Elastic constant C44, elastic constant C11 and Debye temperature for a set of crystals of four elements

For 8 crystals of four elements, the elastic constant C44, elastic constant C11 and Debye temperature were calculated with PET-MAD-S 1.6 using UPET and are given below.

```json
[
  {"crystal": "LuYP4C4", "structure": "P4/m", "C44 (GPa)": 32, "C11 (GPa)": 102.13, "elastic Debye temperature (K)": 357.6},
  {"crystal": "In7Sb2As4P", "structure": "R3m", "C44 (GPa)": 21, "C11 (GPa)": 87.71, "elastic Debye temperature (K)": 223.2},
  {"crystal": "Sc4AlGa3N8", "structure": "P-4", "C44 (GPa)": 85, "C11 (GPa)": 213.25, "elastic Debye temperature (K)": 544.9},
  {"crystal": "LiCu2SbS4", "structure": "I-42m", "C44 (GPa)": 33, "C11 (GPa)": 72.81, "elastic Debye temperature (K)": 297.9},
  {"crystal": "Ga4Sb2AsP", "structure": "P3m1", "C44 (GPa)": 30, "C11 (GPa)": 107.29, "elastic Debye temperature (K)": 295.5},
  {"crystal": "Y4AlGa3N8", "structure": "P-4", "C44 (GPa)": 81, "C11 (GPa)": 269.43, "elastic Debye temperature (K)": 455.8},
  {"crystal": "Hf3Mo3C2N4", "structure": "P3m1", "C44 (GPa)": 182, "C11 (GPa)": 421.59, "elastic Debye temperature (K)": 561.0},
  {"crystal": "LiAl2AgSe4", "structure": "I-4", "C44 (GPa)": 28, "C11 (GPa)": 63.63, "elastic Debye temperature (K)": 249.4}
]
```

Values of Debye temperature extend from 223.2 K, calculated for In7Sb2As4P, up to 561.0 K, calculated for Hf3Mo3C2N4. Crystals with a higher elastic constant C44 tend to have a higher Debye temperature as well. An exception is formed by LiCu2SbS4 and LuYP4C4: LiCu2SbS4 has the higher elastic constant C44 (33 GPa against 32 GPa), yet its Debye temperature is lower (297.9 K against 357.6 K). For the 3 crystals that contain nitrogen, the mean Debye temperature amounts to 520.6 K. For all others it is 284.7 K.